**Table of formation energies: crystals that contain niobium**

Logged here are 9 crystals that contain niobium with their formation energies, computed at the LDA level using SIESTA. The mean atomic mass given in the table is simply taken from the formula of each crystal.

| crystal | formation energy (eV/atom) | mean atomic mass (u) |
|---|---|---|
| ZrHfNb2W2 (Pmma) | -0.037 | 137 |
| TaNbP2 (P3m1) | -0.145 | 84 |
| NbWMo2Se5S3 (Pm) | -0.878 | 80 |
| NbSeS (P-6m2) | -1.112 | 68 |
| ZrTaNbN3 (C2/c) | -1.870 | 68 |
| ZrTaNbN3 (C2/m) | -1.864 | 68 |
| Nb4C3N (Pm-3m) | -0.900 | 53 |
| TiNbVN3 (Imm2) | -1.887 | 39 |
| ScNbO4 (Pc) | -3.573 | 34 |

Formation energy runs from -3.573 eV/atom for ScNbO4 up to -0.037 eV/atom for ZrHfNb2W2. Taken across the table, the crystals with the higher formation energy mostly show the higher mean atomic mass too. It does not hold for Nb4C3N against ZrTaNbN3 (C2/c): formation energy -0.900 eV/atom against -1.870 eV/atom, but mean atomic mass 53 u against 68 u, so the mean atomic mass of Nb4C3N is lower.